### Computed lattice parameter a, lattice parameter b and density for crystals of space group C222

This memo reports the lattice parameter a, lattice parameter b and density of 12 crystals of space group C222. All values were calculated with PBE using ABINIT.

```
crystal,a (Å),b (Å),density (g/cm³)
Ti2NbGe6,4.98,8.61,7.09
ZrHfTi2O8,5.53,10.21,5.24
GeC2O6,4.48,8.31,3.32
Ti2CO6,5.47,8.74,2.45
Hf2GeO6,6.04,10.12,4.37
TiC2O6,4.28,9.02,2.68
HfTi2O6,5.81,10.34,3.17
Si2GeO6,5.16,9.09,2.80
W2MoSi6,4.61,8.00,8.58
Ge2SnO6,5.52,9.86,3.57
Ti2SnO6,5.78,10.31,2.69
HfGe2SnO8,5.49,9.99,6.30
```

The data indicate that lattice parameter b and lattice parameter a tend to increase together. A larger lattice parameter b is mostly accompanied by a larger lattice parameter a. This does not hold for TiC2O6 and Ti2NbGe6. The lattice parameter b is 9.02 Å for TiC2O6 and 8.61 Å for Ti2NbGe6, whereas the lattice parameter a is 4.28 Å for TiC2O6 and 4.98 Å for Ti2NbGe6, so that the lattice parameter a of TiC2O6 is smaller.

The comparison of Ti2SnO6 with Hf2GeO6 also runs counter to the tendency, since Ti2SnO6 has a larger lattice parameter b than Hf2GeO6, 10.31 Å against 10.12 Å, but its lattice parameter a of 5.78 Å is smaller than the 6.04 Å found for Hf2GeO6. Despite closely similar values of lattice parameter b (9.02 Å for TiC2O6, 9.09 Å for Si2GeO6), the lattice parameter a is 4.28 Å for TiC2O6 and 5.16 Å for Si2GeO6. The 4 crystals that contain hafnium have a mean lattice parameter b of 10.16 Å, compared with 8.99 Å for the remaining crystals. The lattice parameter b ranges from 8.00 Å for W2MoSi6 to 10.34 Å for HfTi2O6.